Crystals of space group R3m that contain carbon: lattice parameter a, formation energy and density of states near the Fermi level

VASP was used to calculate the lattice parameter a, formation energy and density of states near the Fermi level of 6 crystals of space group R3m that contain carbon with rev-vdW-DF2, and the results were entered in the table.

```
crystal,a (Å),formation energy (eV/atom),DOS within 0.2 eV of the Fermi level (states/eV per atom)
ZrSiSnC,3.1524,0.1841,0.54
TiVCN,2.9641,-1.1684,0.43
TiNbCN,3.0851,-1.1715,0.35
TiTaCN,3.0837,-1.2267,0.34
HfSi4SnC4,3.1142,-0.0579,0.28
GeSn4C3,3.7118,0.7496,0.22
```

The lattice parameter a ranged from 2.9641 Å for TiVCN to 3.7118 Å for GeSn4C3. Crystals with a higher formation energy tended to have a larger lattice parameter a as well. The tendency did not hold for TiVCN and TiNbCN. With a higher formation energy (−1.1684 eV/atom against −1.1715 eV/atom), TiVCN nevertheless had the smaller lattice parameter a of the two (2.9641 Å against 3.0851 Å). Taken separately, the 3 crystals that contain titanium averaged 3.0443 Å in lattice parameter a, while the others averaged 3.3261 Å. In the series TiVCN 2.9641 Å, TiNbCN 3.0851 Å, TiTaCN 3.0837 Å, replacing one element by the next down the same group did not shift the lattice parameter a in a single direction.